Debye temperature, maximum atomic spin moment, formation energy and elastic constant C11 of crystals that contain fluorine

We used the unnamed code with r2SCAN to calculate the Debye temperature, maximum atomic spin moment, formation energy and elastic constant C11 of 9 crystals that contain fluorine. The table shows what came out.

```
crystal            elastic Debye temperature (K)  max. spin moment of an atom (μB)  formation energy (eV/atom)  C11 (GPa)
MgMnF6 (Fm-3m)                               538                               2.5                      -3.113     209.76
MnZnF6 (Fm-3m)                               461                               2.6                      -2.632     208.45
CaMnF6 (Fm-3m)                               410                               2.6                      -3.287     167.27
BaSrMn2F12 (R-3m)                            354                               2.6                      -3.358      97.59
MnNiF6 (R-3)                                 454                               2.7                      -2.534      81.03
CoPtF6 (R-3)                                 304                               2.7                      -1.847      69.46
MnCoF6 (R-3)                                 424                               2.7                      -2.546      68.90
Cs2NaMoF6 (Fm-3m)                            273                               1.7                      -2.949      68.62
TiMnF6 (R-3)                                 351                               4.4                      -3.424      38.89
```

MgMnF6 comes out with the highest Debye temperature in the table, 538 K, while Cs2NaMoF6 has the lowest, 273 K. Most of the time, the crystals whose Debye temperature is higher are also the ones whose elastic constant C11 is higher. This does not hold for MnNiF6 and CaMnF6, though: the Debye temperature of MnNiF6 is higher (454 K compared with 410 K), yet its elastic constant C11 is lower than that of CaMnF6 (81.03 GPa compared with 167.27 GPa). Likewise, for MnCoF6 and BaSrMn2F12 the Debye temperature is higher for MnCoF6 (424 K against 354 K), but the elastic constant C11 does not go along with it: 68.90 GPa for MnCoF6 is lower than 97.59 GPa for BaSrMn2F12. MnZnF6 (461 K) and MnNiF6 (454 K) hardly differ in Debye temperature. Their elastic constants C11, however, are 208.45 GPa and 81.03 GPa.